For 11 crystals that contain iron, the net spin moment per atom, degree of spin polarisation near the Fermi level and density of states near the Fermi level were computed at the optB88-vdW level in VASP and are listed here. Before these calculations, all structures had already been relaxed with PBE. The mean atomic mass was not a result of the calculations. It follows from the formula. It was not shown by these calculations that all the crystals can be made. Some of them are only on paper.

| crystal | structure | mean atomic mass (u) | net moment per atom (μB) | degree of spin polarisation (%) | DOS within 0.2 eV of the Fermi level (states/eV per atom) |
|---|---|---|---|---|---|
| KTi2FeO6 | P4/mmm | 28.67 | 0.500 | 91.36 | 0.199 |
| TiFeO3 | R-3 | 30.34 | 0.800 | 100.00 | 0.462 |
| FeB | Pnma | 33.33 | 0.571 | 74.66 | 0.819 |
| CaLaFe2O6 | Fm-3m | 38.67 | 0.616 | 56.00 | 0.366 |
| FeNiB | Fmmm | 41.78 | 0.601 | 12.32 | 0.819 |
| LaYFe2O6 | P4/mmm | 43.55 | 0.538 | 70.75 | 0.547 |
| FeNi | P4mm | 57.27 | 1.557 | 42.80 | 0.779 |
| Fe2Ni5 | Immm | 57.88 | 1.188 | 69.44 | 1.057 |
| FeCoNi2 | F-43m | 58.04 | 1.365 | 70.32 | 1.173 |
| V3Fe3Sn2 | P-6m2 | 69.72 | 0.648 | 19.42 | 0.836 |
| Fe2NiPt | P2/m | 91.37 | 1.579 | 55.97 | 0.905 |

There was a general trend in the table for the mean atomic mass to be higher when the net spin moment per atom was larger. Comparing TiFeO3 with LaYFe2O6 gave an exception. TiFeO3 had a larger net spin moment per atom, 0.800 μB against 0.538 μB, and still a mean atomic mass that was lower, 30.34 u against 43.55 u. The trend also failed for FeNi and V3Fe3Sn2. Although FeNi had a larger net spin moment per atom than V3Fe3Sn2 (1.557 μB vs. 0.648 μB), the mean atomic mass of FeNi (57.27 u) was lower than that of V3Fe3Sn2 (69.72 u).